# Crystals that contain zirconium: calculated effective hole mass and volume per atom

For 11 crystals that contain zirconium, the effective hole mass and volume per atom were calculated with r2SCAN. The program used was GPAW 26.7.0. The table below shows the results. The mean atomic mass follows from the chemical formula alone, so it is not a calculated result.

| crystal | hole mass (mₑ) | volume per atom (Å³) | mean atomic mass (u) |
|---|---|---|---|
| ZrGeO4 (I-4m2) | 4.59 | 12.4 | 38 |
| ZrGeO4 (Cmmm) | 1.73 | 11.1 | 38 |
| ZrSi3O8 (C2/m) | 1.60 | 9.0 | 25 |
| Ba2ZrHfO6 (Fm-3m) | 1.23 | 14.7 | 64 |
| NaLaZrHfO6 (I-4) | 1.22 | 13.4 | 53 |
| ZrCoP (half-Heusler) | 1.18 | 15.2 | 60 |
| ZrHfSnO6 (P3m1) | 0.95 | 10.9 | 54 |
| SrZrAl2O6 (P4/mmm) | 0.82 | 10.1 | 33 |
| ZrTi3Pd4Sn4 (P-43m) | 0.79 | 20.1 | 95 |
| ZrO2 (fluorite) | 0.70 | 10.9 | 41 |
| Sr3Zr2PbO9 (P4/mmm) | 0.59 | 14.5 | 53 |

Of all crystals in the table, ZrTi3Pd4Sn4 has the largest volume per atom and ZrSi3O8 the smallest. The table shows a tendency for the volume per atom to increase with the mean atomic mass. Some crystals do not fit this tendency. Compare ZrHfSnO6 and ZrGeO4 (I-4m2). ZrHfSnO6 has the higher mean atomic mass, 54 u against 38 u. Its volume per atom, however, is smaller: 10.9 Å³ against 12.4 Å³.